Computed mean nearest-neighbour distance, transverse speed of sound and Poisson's ratio of selected crystals that contain palladium

In the table, calculated values of the mean nearest-neighbour distance, transverse speed of sound and Poisson's ratio are given for 9 crystals that contain palladium. The calculations were performed with MACE at the MACE-MPA-0 level.

```
crystal        structure  mean nearest-neighbour distance (Å)  transverse speed of sound (km/s)  Poisson's ratio
ZnPdRuPb            P4mm                               2.7358                             1.517           0.3863
Pd3PtSe8             R-3                               2.5288                             1.796           0.3435
Pd4SiGe3              Pm                               2.5034                             2.238           0.3326
MnNiPdPt            P2/m                               2.6781                             2.421           0.3193
Pd7RhMo             Fmm2                               2.6912                             2.487           0.3262
CoNiPd2               Cm                               2.5647                             2.588           0.3276
PdPtSi4             Fdd2                               2.4005                             2.786           0.3447
Co3Pd               C2/m                               2.4787                             3.109           0.2810
Ti4Ni2PdPtSi4         Pm                               2.4359                             3.443           0.2845
```

A larger mean nearest-neighbour distance is, in most cases, accompanied by a lower transverse speed of sound. Pd7RhMo goes against this: its mean nearest-neighbour distance is larger than that of Pd3PtSe8 (2.6912 Å against 2.5288 Å), yet its transverse speed of sound is higher (2.487 km/s against 1.796 km/s). The mean nearest-neighbour distance ranges from 2.4005 Å for PdPtSi4 to 2.7358 Å for ZnPdRuPb.